The following 16 crystals that contain silver were calculated with PBEsol. The program was GPAW 26.7.0. The table shows their volume per atom, formation energy and density.

| crystal | structure | volume per atom (Å³) | formation energy (eV/atom) | density (g/cm³) |
|---|---|---|---|---|
| Rb2AgSbI6 | P4/mmm | 41.7 | -0.926 | 4.627 |
| AgSbO3 | P4/mbm | 11.9 | -0.920 | 7.738 |
| Zn2AlAgS4 | I-42m | 20.0 | -0.786 | 4.092 |
| ScAgSn | P-62m | 20.6 | -0.539 | 7.301 |
| Zn4AgPd3 | R-3m | 14.4 | -0.336 | 9.936 |
| Cd2Cu3AgSn2Se8 | C2 | 24.8 | -0.325 | 5.832 |
| Li2Ag | P6/mmm | 15.8 | -0.150 | 4.272 |
| LiZn3Ag4 | Im-3m | 15.0 | -0.130 | 8.784 |
| Ag5AuSn6 | P-3m1 | 22.4 | -0.058 | 8.948 |
| NiAgO4 | Amm2 | 10.2 | -0.045 | 6.244 |
| InAg6Sn | P4/mmm | 17.9 | -0.042 | 10.201 |
| InAg3 | P-3m1 | 18.1 | 0.028 | 10.031 |
| Cu3AgRh2 | Pm | 13.1 | 0.100 | 10.621 |
| NbCo2Ag | Pm-3m | 13.5 | 0.100 | 9.762 |
| CuAgAuBi | P3m1 | 19.2 | 0.262 | 12.475 |
| CoAg | CsCl type | 13.7 | 0.552 | 10.138 |

The formation energy reaches its maximum for CoAg and its minimum for Rb2AgSbI6. The two values are 0.552 eV/atom and -0.926 eV/atom. The density and the formation energy tend to rise together. Where the density is higher, the formation energy is mostly higher too. AgSbO3 is an exception. Its density is higher than that of Li2Ag (7.738 g/cm³ against 4.272 g/cm³). Yet its formation energy, -0.920 eV/atom, is lower than that of Li2Ag, -0.150 eV/atom.